I ran LDA calculations in VASP 6.6.1 on 11 films with (110) faces, and the table below collects their ionisation energy, minimum direct gap and electron affinity. All calculations start from structures relaxed with r2SCAN.

| crystal | crystal structure | film | ionisation energy (eV) | minimum direct gap (eV) | electron affinity (eV) |
|---|---|---|---|---|---|
| SrF2(110) | fluorite | 16.3 Å | 6.784 | 5.63 | 1.153 |
| SiO2(110) | rutile | 5.9 Å | 8.421 | 4.18 | 4.242 |
| TaAlO4(110) | I4_1md | 4.6 Å | 8.269 | 3.82 | 4.453 |
| ZnS(110) | zinc blende | 15.4 Å | 6.228 | 2.14 | 4.086 |
| GaAs(110) | zinc blende | 4.0 Å | 5.429 | 1.70 | 3.952 |
| BAs(110) | zinc blende | 8.4 Å | 5.439 | 1.18 | 5.070 |
| InAgSe2(110) | I-42d | 8.6 Å | 5.867 | 1.02 | 4.847 |
| ScAlN2(110) | P4/mmm | 15.0 Å | 3.927 | 1.01 | 2.912 |
| ZnCu2GeSe2S2(110) | Pmn2_1 | 10.0 Å | 5.184 | 0.95 | 4.239 |
| InCuSe2(110) | I-42d | 6.1 Å | 5.416 | 0.93 | 4.697 |
| Li2VO2F(110) | C2/m | 7.9 Å | 3.501 | 0.45 | 3.060 |

Crystals with a higher ionisation energy mostly have a larger minimum direct gap as well, though not in every case. Compare InAgSe2(110) with GaAs(110): InAgSe2(110) has the higher ionisation energy (5.867 eV versus 5.429 eV), but a minimum direct gap (1.02 eV) that is smaller than that of GaAs(110) (1.70 eV). SrF2(110) has the largest minimum direct gap here (5.63 eV), while Li2VO2F(110) has the smallest (0.45 eV). The crystals that contain selenium, 3 in number, average 0.97 eV in minimum direct gap, while the rest average 2.51 eV.